## Data memo: effective hole mass, density and effective electron mass of crystals that contain selenium

The table lists the effective hole mass, density and effective electron mass of 8 crystals that contain selenium, calculated with revPBE+D3(BJ) in CP2K.

```
crystal     structure  hole mass (mₑ)  density (g/cm³)  electron mass (mₑ)
Mg5TeSe4        I-4m2             0.7             3.46                 0.2
CaSe        rock salt             0.4             3.92                 0.4
LiGaSe2          Ima2             0.5             4.40                 0.1
Zn5CdSeS5        P3m1             0.4             4.56                 0.2
Zn2Cd3SeS4        R3m             0.4             4.84                 0.1
Cd5TeSe4        I-4m2             0.2             5.64                 0.1
As2Se3           C2/m             0.2             5.83                 0.2
CdPbTeSe         P3m1             0.4             6.14                 0.4
```

As a rule, the effective hole mass is smaller for the crystals whose density is higher. The tendency does not hold for CdPbTeSe and Cd5TeSe4. Although CdPbTeSe has the higher density, 6.14 g/cm³ against 5.64 g/cm³, its effective hole mass of 0.4 mₑ is larger than the 0.2 mₑ of Cd5TeSe4.